We ran mBJ calculations in VASP for 11 crystals that contain chlorine. The table shows the resulting effective electron mass and band gap. The geometries come from an earlier relaxation with r2SCAN.

```
crystal	electron mass (mₑ)	band gap (eV)
LiCl (rock salt)	0.53	8.53
Cs2LiInCl6 (R-3m)	1.17	4.78
Ca2Cl2O (Cmmm)	1.15	4.78
Sr2Cl2O (Cmmm)	0.82	4.74
K3Sb2Cl9 (P321)	1.13	2.98
CaMgNCl (I-4m2)	0.33	2.60
Tl2AgBiCl6 (Fm-3m)	0.48	2.54
RbKInAgCl6 (F-43m)	0.41	2.46
Rb2InAgCl6 (Fm-3m)	0.41	2.45
Cs2TeI3Cl3 (Fmm2)	0.68	2.11
Rb2Au2I5Cl (Cm)	0.24	0.62
```

A larger effective electron mass mostly goes with a larger band gap here. Compare Cs2TeI3Cl3 (effective electron mass 0.68 mₑ, band gap 2.11 eV) with CaMgNCl (effective electron mass 0.33 mₑ, band gap 2.60 eV). Here the crystal with the larger effective electron mass has the smaller band gap. The effective electron mass ranges from 0.24 mₑ for Rb2Au2I5Cl to 1.17 mₑ for Cs2LiInCl6.